### Band gaps of crystals that contain silicon

For 10 crystals that contain silicon, the table gives the band gaps as calculated with PBE+D3 using VASP 6.6.1. The crystal structures were relaxed with PBEsol beforehand. The column of mean atomic mass is taken from the formula of each crystal.

```
crystal	mean atomic mass (u)	band gap (eV)
Cu2SiO4 (I4_1/amd)	31	0.00
Si2CN4 (Aea2)	18	4.37
SiC (P6_3mc)	20	2.22
SiGe7 (C2/m)	67	0.25
SiO2 (Cc)	20	5.56
Si3N4 (P6_3/m)	20	4.32
Si2Ge3C (P3m1)	48	0.00
Si3N4 (P31c)	20	4.69
SiSnC2 (P6_3mc)	43	1.14
Al8Si3C3 (C2/m)	24	0.00
```

A higher mean atomic mass mostly goes with a smaller band gap. Compared with Cu2SiO4, SiGe7 has the higher mean atomic mass (67 u against 31 u) and still the larger band gap (0.25 eV against 0.00 eV). SiO2 and Si2CN4 form a further exception: SiO2 has the higher mean atomic mass (20 u against 18 u), yet its band gap is larger than that of Si2CN4 (5.56 eV against 4.37 eV). For the 3 crystals that contain nitrogen, the mean band gap comes to 4.46 eV. For the others it comes to 1.31 eV. The band gaps from PBE+D3 are usually smaller than those found by measurement.